## Crystals of three elements: maximum atomic spin moments

The workflow computed maximum atomic spin moments for 9 crystals of three elements. It used PBE+U as the method and GPAW as the program. The results are collected in the following table. The crystal structures were relaxed beforehand with r2SCAN. Unlike the other values, the mean atomic mass requires no calculation. The formula determines it.

```
crystal,structure,max. spin moment of an atom (μB),mean atomic mass (u)
VFeO4,Cmcm,4.226,28.46
NaV2O5,Pmmn,0.645,25.61
Na2CuF4,P2_1/c,0.823,26.50
NaV2O5,Cmcm,0.645,25.61
NbCrF6,I4/mmm,3.603,32.36
TaFeO4,Cmcm,4.242,50.13
YCrO3,Pnma,2.801,37.78
Li2CuF4,P2_1/c,0.810,21.92
K2CuF4,P2_1/c,0.809,31.10
```

The series Li2CuF4 0.810 μB, Na2CuF4 0.823 μB, K2CuF4 0.809 μB replaces one element by the next one down its group. The maximum atomic spin moment does not change in one direction along it. Sorting by maximum atomic spin moment gives a rough picture of the mean atomic mass. Crystals with a larger maximum atomic spin moment mostly also have a higher mean atomic mass. Compare VFeO4 with YCrO3. The maximum atomic spin moment is 4.226 μB for VFeO4 and 2.801 μB for YCrO3, so it is larger for VFeO4. The mean atomic mass is 28.46 u for VFeO4 and 37.78 u for YCrO3, which is lower for VFeO4.